We start with 9 crystals that contain tellurium. Their elastic constant C44 and Poisson's ratio were calculated with PBEsol in Quantum ESPRESSO 7.5, and the table shows the results. The column with the mean atomic mass follows from the formula alone, not from the calculations.

\begin{tabular}{lrrrr}
\hline
crystal & structure & mean atomic mass (u) & C44 (GPa) & Poisson's ratio \\
\hline
HgTe & P3\_121 & 164.09 & 18.8 & 0.289 \\
HgTe & zinc blende & 164.09 & 20.5 & 0.352 \\
HgTe & wurtzite & 164.09 & 11.0 & 0.359 \\
Cd2HgTe3 & I-4m2 & 134.70 & 19.4 & 0.354 \\
ScAuTe2 & R-3m & 124.28 & 3.2 & 0.394 \\
LiTaTe2 & P6\_3/mmc & 110.77 & 36.3 & 0.236 \\
GeTe & rock salt & 100.11 & 28.6 & 0.181 \\
Zn2TeS & P-4m2 & 72.60 & 36.1 & 0.307 \\
BeTe & wurtzite & 68.31 & 33.6 & 0.225 \\
\hline
\end{tabular}

The Poisson's ratio ranges from 0.181 for GeTe up to 0.394 for ScAuTe2. Crystals with a higher elastic constant C44 tend to have a lower Poisson's ratio, although the trend is not strict. One exception is worth pointing out: HgTe (zinc blende) has a higher elastic constant C44 than HgTe (P3_121) (20.5 GPa against 18.8 GPa), but its Poisson's ratio is higher, 0.352 compared with 0.289. Another exception is found with LiTaTe2 and GeTe. LiTaTe2 has the higher elastic constant C44 of the two (36.3 GPa against 28.6 GPa), yet its Poisson's ratio is higher than that of GeTe (0.236 against 0.181). The 4 crystals that contain mercury have a mean Poisson's ratio of 0.338, while the rest average 0.269.